### Calculated volume per atom and formation energy of crystals of space group P-3m1

Below are the volume per atom and formation energy of 10 crystals of space group P-3m1, as calculated using SevenNet-0 in SevenNet 0.13.0. Unlike the other columns, the mean atomic mass is fixed by the formula and not calculated.

```
crystal    mean atomic mass (u)  volume per atom (Å³)  formation energy (eV/atom)
BaAg2Se2                    102                 27.30                       −0.91
Al3Pt2                       94                 16.31                       −0.99
KIn2AgSe2                    89                 27.32                       −0.57
TaNb2P3                      77                 16.28                       −0.86
HfTa2O6                      71                 10.62                       −2.76
Fe8Ni3Pt                     68                 11.85                        0.05
La2O3                        65                 16.62                       −3.47
ZnSn5O6                      63                 15.37                       −0.88
Ca2NCl                       32                 19.76                       −1.58
TiAl4C4                      23                 11.31                       −0.29
```

Comparing formation energy with volume per atom across the table shows no obvious pattern.